This section collects Fermi velocity and formation energy for 10 crystals with the zinc-blende structure. The values are results of r2SCAN+D3(BJ) calculations carried out with VASP 6.6.1.

| crystal | mean Fermi velocity (×10⁵ m/s) | formation energy (eV/atom) |
|---|---|---|
| AsS | 7.3 | 0.5697 |
| AsTe | 7.2 | 0.5454 |
| GaTe | 4.3 | 0.0054 |
| CuSe | 5.5 | -0.1580 |
| BiI | 3.7 | 0.5293 |
| LuS | 6.5 | -1.7984 |
| CuS | 5.2 | -0.3052 |
| GaSe | 4.1 | -0.1799 |
| HgI | 3.6 | -0.0738 |
| HgF | 6.3 | -0.8799 |

Of all entries, LuS shows the lowest formation energy, -1.7984 eV/atom, and AsS the highest, 0.5697 eV/atom. Comparing the formation energy with the Fermi velocity across the table reveals no consistent pattern.